Computed degree of spin polarisation near the Fermi level, net spin moment per atom and Fermi velocity for crystals that contain cobalt

Calculations with VASP at the rMS-RPBEl level yielded the degree of spin polarisation near the Fermi level, net spin moment per atom and Fermi velocity reported below for 7 crystals that contain cobalt. Structural relaxation preceded these calculations and was done with PBEsol. The mean atomic mass given in the table follows from the composition alone and does not depend on the calculations.

| crystal | structure | degree of spin polarisation (%) | net moment per atom (μB) | mean Fermi velocity (×10⁵ m/s) | mean atomic mass (u) |
|---|---|---|---|---|---|
| AlCoCuRu | P4mm | 44 | 0.47 | 2.9 | 63 |
| Co2NiRh | Pmm2 | 34 | 1.28 | 3.5 | 70 |
| CoPd | Pmma | 62 | 1.16 | 3.7 | 83 |
| Fe2CoGe | F-43m | 38 | 1.26 | 4.1 | 61 |
| TiCo | CsCl type | 64 | 0.45 | 4.3 | 53 |
| FeCoNiPt | Pmmm | 18 | 1.45 | 4.8 | 92 |
| FeCoPdPt | Pmmm | 16 | 1.44 | 5.2 | 104 |

- The highest degree of spin polarisation near the Fermi level in the table is found for TiCo, at 64 %, and the lowest for FeCoPdPt, at 16 %.
- A smaller net spin moment per atom is mostly found in crystals whose degree of spin polarisation near the Fermi level is higher.
- For CoPd and AlCoCuRu the tendency does not hold. With 62 %, the degree of spin polarisation near the Fermi level of CoPd is higher than the 44 % of AlCoCuRu, yet its net spin moment per atom, 1.16 μB, is larger than 0.47 μB.
- For the 3 crystals that contain iron, the mean degree of spin polarisation near the Fermi level amounts to 24 %, whereas the other crystals have a mean of 51 %.